For 10 crystals that contain lead, elastic constant C44, longitudinal speed of sound and minimum optical phonon frequency were calculated with SevenNet-l3i5 in SevenNet 0.13.0. The table sums up what came out.

```
crystal        structure  C44 (GPa)  longitudinal speed of sound (km/s)  min. optical phonon at Γ (cm⁻¹)
Rb2Pb3Bi            R-3m        5.7                                 2.2                            -50.5
SnPb3Te3S         P4/mmm       11.3                                 3.0                            -82.3
MgPbTeSe             R3m       22.6                                 3.3                             49.8
Na2Pb6BiSbO12        R-3       21.6                                 3.4                             30.8
CdPbF4            P4/mmm       11.0                                 3.9                             73.7
SiGePb2O8            I-4       17.2                                 4.3                             64.2
Zr2HfPb3O9          P3m1       36.7                                 4.7                             30.1
Ba2GePbO6         P4/mmm       70.7                                 5.3                           -230.0
Sr2HfPbO6         P4/mmm       56.0                                 5.6                            -77.2
SrAl2PbO6         P4/mmm       64.9                                 6.0                            -87.4
```

Sorting by longitudinal speed of sound mostly sorts by elastic constant C44 as well: crystals with a higher longitudinal speed of sound generally show a higher elastic constant C44. CdPbF4 and MgPbTeSe are a case where it does not hold. CdPbF4 has 3.9 km/s for longitudinal speed of sound and MgPbTeSe has 3.3 km/s, yet the elastic constant C44 of CdPbF4 is lower, at 11.0 GPa against 22.6 GPa. Ba2GePbO6 comes out on top for elastic constant C44 with 70.7 GPa, while Rb2Pb3Bi sits at the bottom with 5.7 GPa. When reading the table, treat any frequency listed as negative as imaginary. That tells us the structure would not stay in this form.